**A comparison of density and volume per atom across crystals of two elements**

For 9 crystals of two elements, the density and volume per atom were calculated with r2SCAN using VASP, and the results are gathered in the following table. Whereas the other quantities were calculated, the mean atomic mass is obtained directly from the formula of each crystal.

```
crystal	structure	density (g/cm³)	mean atomic mass (u)	volume per atom (Å³)
TaSb2	C2/m	10.3	141	22.8
RhTe	NiAs type	9.6	115	20.0
CaBi3	Cu3Au type	9.0	167	30.8
LuS	NiAs type	8.7	104	19.6
HgSn3	P6_3/mmc	8.7	139	26.4
Ge3N4	P31c	5.2	39	12.4
AlGa	P4/mmm	4.9	48	16.5
Si5Sn	P2/m	3.2	43	22.2
MgAl3	Cmmm	2.5	26	17.3
```

- The largest volume per atom in the table is found for CaBi3, namely 30.8 Å³, and the smallest for Ge3N4, namely 12.4 Å³.
- On the whole, crystals with a larger volume per atom also tend to have a higher mean atomic mass, although the tendency is not without exceptions.
- Si5Sn runs against this tendency: its volume per atom of 22.2 Å³ is larger than that of LuS (19.6 Å³), yet its mean atomic mass, 43 u, is lower than the 104 u found for LuS.